# Calculated change in volume per atom and distance to the site's neighbours for point defects in crystals that contain scandium

Listed here are 16 point defects in crystals that contain scandium together with their change in volume per atom and distance to the site's neighbours. The values come from PBEsol calculations run in VASP 6.6.1.

```
crystal	crystal structure	defect	change in volume (%)	mean distance to neighbours (Å)
Sc3AlN4	C2/m	16.7% Ti	-2.96	2.12
Sc5InN6	P-3m1	Mn-doped, cell of 36 atoms	-1.82	2.15
Sc2Si2O7	C2/m	Mn-doped, cell of 33 atoms	-1.13	2.06
YSc2InN4	P2/m	25% O	-0.67	2.35
ScHf5	P-62m	Ta-doped, cell of 36 atoms	-0.65	3.10
ScNi2	cubic Laves	Mg-doped, cell of 24 atoms	-0.53	2.84
ScIr2	cubic Laves	Hf-doped, cell of 24 atoms	-0.05	3.07
ScRu	CsCl type	Hf-doped, cell of 32 atoms	0.21	2.72
ScInN2	I4_1/amd	25% Cd	0.36	2.36
Sc3InN4	Cmmm	6.25% C	0.66	2.27
Y2Sc2InN5	I4/mmm	10% C	0.94	2.34
La3ScO6	Amm2	8.33% F	1.15	2.69
Y2Sc2AlN5	R3m	20% C	2.62	2.33
YScN2	C2/m	25% C	2.63	2.40
Sc2Ti2O7	C2/m	25% Pb	4.01	2.30
ScAl2In2N5	R3m	25% Cd	4.19	2.19
```

The change in volume per atom does not follow the distance to the site's neighbours in any clear way across this set. The change in volume per atom ranges from -2.96 % for Sc3AlN4 with 16.7% Ti to 4.19 % for ScAl2In2N5 with 25% Cd.